Films that contain silver compared by electron affinity, band gap and ionisation energy

Each row is one of 7 films that contain silver, with its calculated electron affinity, band gap and ionisation energy. The method was PBE, and the program was CP2K 2026.2. The structures were relaxed beforehand with PBEsol.

```
crystal	crystal structure	film	electron affinity (eV)	band gap (eV)	ionisation energy (eV)
KY2AgO4(010)	C2/m	3.4 Å	1.7	2.09	3.8
Ag2GeS3(010)	Cmc2_1	3.5 Å	3.9	1.53	5.4
GaAgO2(11-20)	P3m1	6.3 Å	5.3	0.84	6.1
GaAgBrN(11-20)	R3m	10.0 Å	5.5	0.73	6.2
BaTiAg2Se4(010)	I222	11.2 Å	4.8	0.70	5.5
LiTa2AgTe6(010)	C2/m	3.7 Å	4.4	0.47	4.9
AgP2(001)	P2_1/c	14.2 Å	5.0	0.27	5.2
```

Where the ionisation energy is higher, the electron affinity is mostly larger too. Compare Ag2GeS3(010) with LiTa2AgTe6(010). The ionisation energy is 5.4 eV for Ag2GeS3(010) and 4.9 eV for LiTa2AgTe6(010). The electron affinity is 3.9 eV and 4.4 eV. So Ag2GeS3(010) has the higher ionisation energy and yet the smaller electron affinity. The highest ionisation energy belongs to GaAgBrN(11-20) (6.2 eV), and the lowest ionisation energy to KY2AgO4(010) (3.8 eV).